The table below lists the lattice parameter c, product of resistivity and mean free path and Drude plasma energy of 6 crystals of space group Immm that contain rhodium, all calculated with r2SCAN in the unnamed plane-wave code.

```
crystal  c (Å)  resistivity × mean free path (×10⁻¹⁶ Ω m²)  Drude plasma energy (eV)
NiRh2    7.835                                        4.98                      6.11
Cu2Rh    7.864                                        7.43                      5.67
Rh2Ru    8.051                                        5.30                      7.76
Rh2Ir    8.080                                        4.42                      8.45
PdRh2    8.137                                        4.43                      6.73
PtRh2    8.167                                        3.46                      8.90
```

The largest lattice parameter c belongs to PtRh2 (8.167 Å), the smallest lattice parameter c to NiRh2 (7.835 Å). The Drude plasma energy and the lattice parameter c broadly move together here. Where the Drude plasma energy is higher, the lattice parameter c is mostly larger too. The tendency does not hold for NiRh2 and Cu2Rh. The Drude plasma energy of NiRh2 is higher, 6.11 eV compared with 5.67 eV, but its lattice parameter c, 7.835 Å, is smaller than that of Cu2Rh, 7.864 Å. The lattice parameter c rises step by step in the series NiRh2 7.835 Å, PdRh2 8.137 Å, PtRh2 8.167 Å, where only one element changes, each time to the one below it in the same group.